Calculations with LDA in Quantum ESPRESSO 7.5 were carried out for 8 crystals of space group Amm2. The table gives the resulting minimum optical phonon frequency and maximum zone-centre phonon frequency without LO shift. The mean atomic mass is not a product of the calculations. It is fixed by the chemical formula.

| crystal | mean atomic mass (u) | min. optical phonon at Γ (cm⁻¹) | max. phonon at Γ, no LO shift (cm⁻¹) |
|---|---|---|---|
| GeSnO3 | 48 | -223 | 725 |
| SnSiO3 | 39 | -358 | 725 |
| MgZrO3 | 33 | -155 | 720 |
| ZrGeO3 | 42 | -232 | 649 |
| SrZrO3 | 45 | -35 | 599 |
| Ga4AsP3 | 56 | 67 | 363 |
| Ga4SbP3 | 62 | 40 | 363 |
| Zn4TeSe2S | 72 | 44 | 292 |

On the whole, the maximum zone-centre phonon frequency without LO shift is lower where the minimum optical phonon frequency is higher, though the tendency is not strict. GeSnO3 and ZrGeO3 run against this tendency. GeSnO3 has the higher minimum optical phonon frequency of the two (-223 cm⁻¹ against -232 cm⁻¹), yet its maximum zone-centre phonon frequency without LO shift is higher (725 cm⁻¹ against 649 cm⁻¹). Taking the 5 crystals that contain oxygen as a group gives a mean maximum zone-centre phonon frequency without LO shift of 684 cm⁻¹, compared with 339 cm⁻¹ for the rest of the table. Any negative frequency in the phonon table corresponds to an imaginary frequency and signals that the structure, as currently arranged, is not stable.